## A table of densities of states near the Fermi level for crystals of space group P6_3/mmc that contain gold

The densities of states near the Fermi level shown for these 7 crystals of space group P6_3/mmc that contain gold are calculated values, obtained with PBEsol in FLEUR MaX-R8.1. The structures themselves come from an earlier relaxation with r2SCAN. Unlike the other columns, the mean atomic mass comes straight from the formula rather than from the calculations.

| crystal | mean atomic mass (u) | DOS within 0.2 eV of the Fermi level (states/eV per atom) |
|---|---|---|
| Ag3Au | 130.15 | 0.30 |
| Au3Sn | 177.41 | 0.28 |
| LaAlAu | 120.95 | 1.03 |
| Au | 196.97 | 0.30 |
| Ga2InAu2 | 129.64 | 0.33 |
| Cu3Au | 96.90 | 0.33 |
| InAu2 | 169.59 | 0.27 |

In most rows, mean atomic mass and density of states near the Fermi level pull in opposite directions: a higher mean atomic mass usually comes with a lower density of states near the Fermi level. Au and InAu2 do not fit the pattern. The mean atomic mass of Au, 196.97 u, is higher than that of InAu2, 169.59 u, but its density of states near the Fermi level is higher: 0.30 states/eV per atom versus 0.27 states/eV per atom. No other crystal in the table reaches the density of states near the Fermi level of LaAlAu, 1.03 states/eV per atom, and none falls below that of InAu2, 0.27 states/eV per atom.